**Table of Poisson's ratio and linear thermal expansion coefficient at 300 K for crystals of space group P-4m2**

PET-OMAD-S calculations in UPET 0.3.1 supplied the Poisson's ratio and linear thermal expansion coefficient at 300 K of the 10 crystals of space group P-4m2 in the following table.

| crystal | Poisson's ratio | linear thermal expansion at 300 K (×10⁻⁶/K) |
|---|---|---|
| ZnCd2HgSe4 | 0.355 | 3.88 |
| TaSiC2 | 0.329 | 2.29 |
| Nb2FeRuSb2 | 0.325 | 7.89 |
| AlIn3As4 | 0.296 | 6.40 |
| AlIn3P4 | 0.296 | 4.73 |
| Mg2NiAgSb2 | 0.290 | 16.02 |
| AlIn3Sb4 | 0.288 | 4.32 |
| LuYNi2Sb2 | 0.269 | 12.01 |
| ZnBeTe2 | 0.255 | 8.98 |
| Li2Al2SiGe | 0.190 | 13.42 |

No crystal in the table exceeds Mg2NiAgSb2 in linear thermal expansion coefficient at 300 K (16.02 ×10⁻⁶/K), and none falls below TaSiC2 (2.29 ×10⁻⁶/K). The Poisson's ratio and the linear thermal expansion coefficient at 300 K broadly run against each other: crystals whose Poisson's ratio is higher mostly have a smaller linear thermal expansion coefficient at 300 K.

A departure from this is found for Nb2FeRuSb2 and AlIn3Sb4. Although the Poisson's ratio of Nb2FeRuSb2 is higher (0.325 versus 0.288), its linear thermal expansion coefficient at 300 K is larger (7.89 ×10⁻⁶/K versus 4.32 ×10⁻⁶/K). Down the group the linear thermal expansion coefficient at 300 K does not change in one direction: AlIn3P4 4.73 ×10⁻⁶/K, AlIn3As4 6.40 ×10⁻⁶/K, AlIn3Sb4 4.32 ×10⁻⁶/K. Mg2NiAgSb2 and AlIn3Sb4 have almost the same Poisson's ratio (0.290 and 0.288) but a clearly different linear thermal expansion coefficient at 300 K (16.02 ×10⁻⁶/K and 4.32 ×10⁻⁶/K).